For 18 crystals of four elements I calculated the elastic constant C13, effective hole mass and mean nearest-neighbour distance with PBEsol, using the unnamed plane-wave code, and the following table sets out the results.

| crystal | structure | C13 (GPa) | hole mass (mₑ) | mean nearest-neighbour distance (Å) |
|---|---|---|---|---|
| SiGeSn2O8 | I-4m2 | 138 | 2.8 | 1.7607 |
| Ti2GePbO6 | P4/mmm | 124 | 0.4 | 2.0862 |
| CaLa2SiO6 | R-3 | 102 | 1.4 | 1.9675 |
| La2MgSiO6 | R-3 | 100 | 1.8 | 1.9536 |
| YGa2InN4 | P3m1 | 95 | 0.7 | 2.0306 |
| GaBiTeO6 | P312 | 95 | 0.6 | 1.9960 |
| Sr5Ta2Nb2O15 | P-3m1 | 79 | 1.4 | 2.0495 |
| MgZn3C4N8 | R-3m | 79 | 0.7 | 1.4656 |
| ZrTiCo2Bi2 | P-4m2 | 75 | 1.1 | 2.6132 |
| ZnCu2GeS4 | I-42m | 71 | 0.2 | 2.2661 |
| InCu2BSe4 | I-4 | 65 | 0.2 | 2.2269 |
| Cd2SiSnP4 | I-4 | 59 | 0.3 | 2.3616 |
| CaBiAsO6 | P312 | 51 | 3.7 | 1.9458 |
| Zn3HgSe2S2 | P3m1 | 43 | 0.2 | 2.3828 |
| Zn3CdSe2S2 | R3m | 43 | 0.3 | 2.3802 |
| LiIn2AgSe4 | I-4 | 36 | 0.3 | 2.5572 |
| Mg2Zn2Te3Se | R3m | 29 | 0.3 | 2.6185 |
| GaInHgTe4 | I-4 | 22 | 0.1 | 2.6941 |

If we sort the table by elastic constant C13, GaInHgTe4 comes at one end with 22 GPa and SiGeSn2O8 at the other with 138 GPa. As a rough rule, the larger the mean nearest-neighbour distance, the lower the elastic constant C13, with some exceptions. Not every pair fits. For Ti2GePbO6 and CaBiAsO6 the mean nearest-neighbour distance is 2.0862 Å and 1.9458 Å, the elastic constant C13 124 GPa and 51 GPa, so Ti2GePbO6 has the higher elastic constant C13 in spite of its larger mean nearest-neighbour distance. A near match in mean nearest-neighbour distance, 1.9536 Å for La2MgSiO6 and 1.9458 Å for CaBiAsO6, does not carry over to the elastic constant C13, which is 100 GPa and 51 GPa.

These calculations do not tell me whether all of these crystals can be made, and some of them exist only on paper.